### Calculated maximum atomic spin moments of crystals that contain manganese

Below are 14 crystals that contain manganese. Their maximum atomic spin moments come from calculations with PW91 in SIESTA 5.4.2. The crystal structures were relaxed with PBEsol before these calculations. The column with the mean atomic mass needs no calculation. The formula is enough to find it.

| crystal | structure | max. spin moment of an atom (μB) | mean atomic mass (u) |
|---|---|---|---|
| MnPt3 | Cu3Au type | 3.7 | 160 |
| MnZnAl4Te8 | C2 | 4.5 | 89 |
| MnRh2Ge | Heusler | 3.8 | 83 |
| Mn2Ni5Pt | Cmmm | 3.3 | 75 |
| La4Mn3CoSi4 | Pmm2 | 1.8 | 74 |
| La4Mn3FeSi4 | I-42m | 2.2 | 74 |
| Mn2Cu2SbAs | P4mm | 3.7 | 72 |
| LaMnPS | P4/nmm | 1.7 | 64 |
| Ba2La2MnO6 | I4/mmm | 3.7 | 64 |
| MnFeCoNi | Pmmm | 1.8 | 57 |
| MnFe3 | P4/mmm | 2.4 | 56 |
| MnIn4FeO8 | F-43m | 4.6 | 50 |
| Y2Mn2S3O3 | P-4m2 | 3.4 | 43 |
| Sr2TiMnO6 | P4/mmm | 2.6 | 37 |

For these crystals, the maximum atomic spin moment does not follow the mean atomic mass in any clear way.